Films with (11-20) faces and their band gap and electron affinity

For 15 films with (11-20) faces, the band gap and electron affinity were calculated with HSE06@PBE, using GPAW 26.7.0, and the results are collected in the following table. Before the present calculations, all structures were relaxed with PBE.

| crystal | crystal structure | film | band gap (eV) | electron affinity (eV) |
|---|---|---|---|---|
| Ga2S3(11-20) | R-3c | 12.4 Å | 2.1 | 5.047 |
| NaInF4(11-20) | R-3m | 5.8 Å | 6.7 | 4.127 |
| ZnCdSe2(11-20) | R3m | 6.3 Å | 2.5 | 3.849 |
| MgZnSe2(11-20) | R3m | 16.6 Å | 2.8 | 3.738 |
| ZnHgS2(11-20) | P3m1 | 4.0 Å | 3.2 | 3.705 |
| GaAlAs2(11-20) | P3m1 | 10.1 Å | 1.9 | 3.683 |
| GaP(11-20) | – | 8 Å, P at the surface | 2.4 | 3.539 |
| ZnS(11-20) | wurtzite | 5.8 Å | 3.8 | 3.236 |
| Si3Ge(11-20) | R3m | 7.8 Å, H-capped | 1.8 | 3.211 |
| NaS(11-20) | P6_3/mmc | 9.0 Å | 2.4 | 2.316 |
| BN(11-20) | wurtzite | 8.9 Å | 5.3 | 2.232 |
| RbKGeF6(11-20) | P3m1 | 11.7 Å | 7.6 | 2.113 |
| CsMgCl3(11-20) | P6_3/mmc | 7.5 Å | 6.0 | 1.779 |
| Cs2O(11-20) | R-3m | 6.4 Å | 1.9 | 1.453 |
| BaSrF4(11-20) | R-3m | 6.5 Å | 7.2 | 0.797 |

Ga2S3(11-20) shows the largest electron affinity in the table (5.047 eV), while the smallest belongs to BaSrF4(11-20) (0.797 eV). For this set, the electron affinity and the band gap appear to be unrelated. Averaged over the 3 crystals that contain gallium, the electron affinity is 4.090 eV. For the remaining crystals the mean is 2.713 eV.